Each row of the table is one of 9 films that contain titanium, and the columns give the surface energy and mean nearest-neighbour distance. These values were obtained by calculation with SevenNet-0 in SevenNet 0.13.0.

| crystal | crystal structure | film | surface energy (J/m²) | mean nearest-neighbour distance (Å) |
|---|---|---|---|---|
| Ti3Al2Ga(100) | C2/m | 8.4 Å | 1.84 | 2.739 |
| ZrTiSi2(010) | Pmc2_1 | 15.3 Å | 2.03 | 2.529 |
| TiAl2CoNi2(11-20) | P3m1 | 6.2 Å | 1.54 | 2.438 |
| Hf2TiCN2(11-20) | P3m1 | 9.5 Å | 2.45 | 2.118 |
| Ti4CN3(010) | C2/m | 4.5 Å | 2.88 | 2.038 |
| ZrHf2TiO8(010) | Cmm2 | 10.2 Å | 0.92 | 1.994 |
| HfTiO4(001) | P2/c | 10.1 Å | 1.06 | 1.945 |
| TiO2(001) | P2_1/c | 7.5 Å | 0.55 | 1.843 |
| Ti2N2O(110) | Cmc2_1 | 10.3 Å | 0.91 | 1.843 |

Scanning the surface energy column, you will find the largest value for Ti4CN3(010), at 2.88 J/m², and the smallest for TiO2(001), at 0.55 J/m². A crystal with a larger mean nearest-neighbour distance will, more often than not, also have a higher surface energy. Not every pair follows this rule. Ti3Al2Ga(100) has a larger mean nearest-neighbour distance than Ti4CN3(010) (2.739 Å against 2.038 Å), yet its surface energy is lower: 1.84 J/m² against 2.88 J/m². Averaged over the 4 crystals that contain oxygen, the surface energy is 0.86 J/m², compared with 2.15 J/m² for the remaining crystals.